### Crystals of space group P3m1 that contain sulfur, calculated densities of states near the Fermi level

12 crystals of space group P3m1 that contain sulfur. Columns: densities of states near the Fermi level. Values calculated with LDA, run in GPAW 26.7.0. Relaxation was done separately, with r2SCAN+rVV10. Mean atomic mass is not a calculated result. It follows from the formula.

| crystal | mean atomic mass (u) | DOS within 0.2 eV of the Fermi level (states/eV per atom) |
|---|---|---|
| WSnS4 | 72 | 0.23 |
| MoSnS4 | 57 | 0.24 |
| WSnSe2S2 | 87 | 0.25 |
| HfWSe2S2 | 97 | 0.28 |
| ZrWSe2S2 | 83 | 0.31 |
| TiWSe2S2 | 76 | 0.33 |
| WPbSe2S2 | 102 | 0.36 |
| Zr2TeS3 | 68 | 0.43 |
| TaWTeS3 | 98 | 0.45 |
| ReWTe3S | 131 | 0.49 |
| ReMoTe3S | 116 | 0.52 |
| TaReTeS3 | 98 | 0.74 |

In most rows a higher density of states near the Fermi level goes with a higher mean atomic mass. Exception: Zr2TeS3 has the higher density of states near the Fermi level (0.43 states/eV per atom vs 0.25 states/eV per atom for WSnSe2S2), but its mean atomic mass is lower (68 u vs 87 u). Of all entries, TaReTeS3 has the highest density of states near the Fermi level and WSnS4 the lowest (0.74 states/eV per atom and 0.23 states/eV per atom).